**Volume per atom, maximum zone-centre phonon frequency without LO shift, minimum optical phonon frequency and formation energy: values for crystals that contain ruthenium**

Listed here are 12 crystals that contain ruthenium with their volume per atom, maximum zone-centre phonon frequency without LO shift, minimum optical phonon frequency and formation energy. The values were calculated with MACE-MPA-0, using MACE 0.3.16.

```
crystal,structure,volume per atom (Å³),"max. phonon at Γ, no LO shift (cm⁻¹)",min. optical phonon at Γ (cm⁻¹),formation energy (eV/atom)
VRuN2,P-6m2,9.2,506.16,132.67,-0.235
Co3IrRu,I4mm,12.4,214.39,105.60,0.091
Ru6WMo,P-6m2,14.5,192.84,99.15,-0.068
NiCu3Ru,I4mm,12.2,240.68,94.95,0.164
V2CoRuSi2,Pmn2_1,12.9,425.05,92.42,-0.534
Mn3In2Ru3C2,Pmmm,13.3,555.51,78.60,-0.007
Nb2AgRu,P4/mmm,17.0,158.70,67.30,0.008
Al5Cu3Ru2,C2/m,13.3,358.45,63.16,-0.463
CoNi2Ru2Si10,R3m,14.0,353.98,44.84,-0.369
KLaRu2O6,Imm2,12.5,578.82,-58.07,-1.822
Ru4GeSn,P-6m2,15.0,259.36,-97.64,0.178
CaZrRu2O6,R32,11.3,591.15,-208.86,-1.986
```

Of the crystals listed, Ru4GeSn has the highest formation energy, at 0.178 eV/atom, and CaZrRu2O6 the lowest, at −1.986 eV/atom. A higher maximum zone-centre phonon frequency without LO shift generally goes with a lower formation energy in this table, with some exceptions. Compared with Al5Cu3Ru2, Mn3In2Ru3C2 has the higher maximum zone-centre phonon frequency without LO shift (555.51 cm⁻¹ against 358.45 cm⁻¹) and yet the higher formation energy (−0.007 eV/atom against −0.463 eV/atom).

Where the table gives a phonon frequency with a minus sign, the frequency is imaginary, and the structure cannot be regarded as stable in this form.